Substitution energy and density of states near the Fermi level of point defects in crystals that contain palladium

Here are calculated substitution energy and density of states near the Fermi level for 9 point defects in crystals that contain palladium. The calculations were done with r2SCAN in VASP.

```
crystal	crystal structure	defect	substitution energy (eV)	DOS within 0.4 eV of the Fermi level (states/eV per atom)
Pd	fcc	Ge-doped, cell of 27 atoms	-1.655	1.46
TiPd2	I4/mmm	Hf-doped, cell of 27 atoms	-0.456	0.59
MnPd	CsCl type	Cu-doped, cell of 32 atoms	0.539	0.45
CaNbPd6	P4/mmm	Mg-doped, cell of 32 atoms	0.111	0.42
PdTe2	CdI2 type	P-doped, cell of 27 atoms	0.833	0.42
Pd3P	Pnma	S-doped, cell of 32 atoms	1.271	0.37
LiPd2Sn	Heusler	Cu-doped, cell of 32 atoms	1.063	0.36
ZrTiPd2Si4	Pm	Bi-doped, cell of 32 atoms	1.845	0.36
In3Pd2	P-3m1	Ag-doped, cell of 30 atoms	1.235	0.26
```

Of all entries, Bi-doped ZrTiPd2Si4 has the highest substitution energy, at 1.845 eV, and Ge-doped Pd has the lowest, at −1.655 eV. As a rule, the higher the substitution energy, the lower the density of states near the Fermi level, although the trend is not strict. One exception is S-doped Pd3P: its substitution energy is higher than that of Cu-doped LiPd2Sn (1.271 eV against 1.063 eV), yet its density of states near the Fermi level is higher (0.37 states/eV per atom against 0.36 states/eV per atom). I treat the defects as neutral, with energies given for atoms exchanged with the pure elements.